## Results for sulfur vacancies in crystals that contain sulfur: outward shift of the neighbours and maximum shift of a host atom

Listed below are the outward shift of the neighbours and maximum shift of a host atom of 11 sulfur vacancies in crystals that contain sulfur. The numbers come from calculations with Stillinger-Weber as the method and LAMMPS 22 Jul 2025 as the code.

| crystal | crystal structure | defect | mean outward shift of neighbours (Å) | max. shift of a host atom (Å) |
|---|---|---|---|---|
| Zn3Hg2S5 | R3m | S vacancy (site 2 of 5), cell of 29 atoms | 0.03 | 0.05 |
| Cd4HgS5 | R3m | S vacancy (site 1 of 5), cell of 29 atoms | 0.00 | 0.00 |
| Zn4SeS3 | P3m1 | S vacancy (site 1 of 3), cell of 31 atoms | 0.00 | 0.05 |
| ZnHgS2 | Cm | S vacancy (site 4 of 6), cell of 35 atoms | −0.01 | 0.10 |
| ZnCd6S7 | Cm | S vacancy (site 6 of 7), cell of 27 atoms | −0.01 | 0.02 |
| Zn6SeS5 | P3m1 | S vacancy (site 3 of 5), cell of 35 atoms | −0.03 | 0.04 |
| Zn2Cd2SeS3 | P3m1 | S vacancy (site 2 of 3), cell of 31 atoms | −0.04 | 0.05 |
| Zn2CdS3 | P3m1 | S vacancy (next to 3 Cd and 1 Zn), cell of 23 atoms | −0.07 | 0.09 |
| CdZnS2 | R3m | S vacancy (next to 3 Cd and 1 Zn), cell of 27 atoms | −0.08 | 0.11 |
| Cd2TeS | P3m1 | S vacancy, −0.75% biaxial strain in the (0001) plane, cell of 35 atoms | −0.37 | 1.57 |
| Cd7Te2S5 | R3m | S vacancy (site 2 of 5), cell of 41 atoms | −0.39 | 1.52 |

No crystal here exceeds the S vacancy in Zn3Hg2S5 in outward shift of the neighbours, which reaches 0.03 Å, and none falls below the S vacancy in Cd7Te2S5, which comes to −0.39 Å. As a rule, where the maximum shift of a host atom is larger, the outward shift of the neighbours is smaller.

The maximum shift of a host atom of the S vacancy in Zn3Hg2S5 is larger than that of the S vacancy in ZnCd6S7, 0.05 Å compared with 0.02 Å, and still its outward shift of the neighbours is larger: 0.03 Å for the S vacancy in Zn3Hg2S5, −0.01 Å for the S vacancy in ZnCd6S7. The comparison of the S vacancy in ZnHgS2 with the S vacancy in Zn2Cd2SeS3 shows yet another exception of the same kind. With 0.10 Å, the S vacancy in ZnHgS2 has the larger maximum shift of a host atom (against 0.05 Å for the S vacancy in Zn2Cd2SeS3), and still its outward shift of the neighbours, −0.01 Å, is larger than the −0.04 Å obtained for the S vacancy in Zn2Cd2SeS3. The 8 crystals that contain zinc have a mean outward shift of the neighbours of −0.03 Å, the others one of −0.25 Å.